# Films that contain magnesium, density of states near the Fermi level and work function

The table below holds the density of states near the Fermi level and work function for 16 films that contain magnesium. All values are computed with PBEsol in VASP.

```
crystal	crystal structure	film	DOS within 0.2 eV of the Fermi level (states/eV per atom)	work function (eV)
MgSb2(010)	P2_1/m	4.0 Å	0.452	4.3
Mg3Zn2CuO6(10-10)	–	10 Å, Cu at the surface	0.449	5.9
La3Mg(111)	Cu3Au type	8.7 Å	1.335	3.1
NaMgTl2(001)	–	8 Å, Mg at the surface	0.690	3.7
Mg3Ni2O5(110)	–	7 Å, Ni at the surface	0.476	5.6
Li5Mg(11-20)	P-6m2	4.6 Å	0.673	3.0
LaMg2Zn2(100)	–	9 Å, La at the surface	0.829	3.4
LaMgAg2(110)	Heusler	7.6 Å	0.693	3.0
La2MgCd(110)	–	11 Å, Mg at the surface	1.120	3.0
MgGaNi2(110)	Heusler	6.2 Å	0.581	4.4
Mg3Sc3Al2(111)	–	10 Å, Mg at the surface	1.010	4.0
Na2MgAlSi2(100)	–	8 Å, Mg at the surface	0.537	3.7
MgInCd(010)	–	9 Å, Cd at the surface	0.603	3.8
MgMnGe(100)	P4/nmm	5.7 Å	0.685	4.1
Li2Mg4CoAu(11-20)	R-3m	6.8 Å	0.633	3.8
MgAu(110)	–	9 Å, Mg at the surface	0.370	4.0
```

The 4 crystals that contain lanthanum have a mean work function of 3.1 eV, the others one of 4.2 eV. I see a tendency for crystals with a larger work function to have a lower density of states near the Fermi level, with some exceptions. Compare Mg3Sc3Al2(111) with Li5Mg(11-20). With 4.0 eV against 3.0 eV, Mg3Sc3Al2(111) has a larger work function, yet its density of states near the Fermi level of 1.010 states/eV per atom is higher than the 0.673 states/eV per atom of Li5Mg(11-20). I see the same kind of exception for MgMnGe(100) and Na2MgAlSi2(100). With 4.1 eV, MgMnGe(100) has a larger work function than Na2MgAlSi2(100) with 3.7 eV, but its density of states near the Fermi level of 0.685 states/eV per atom is higher than the 0.537 states/eV per atom of Na2MgAlSi2(100).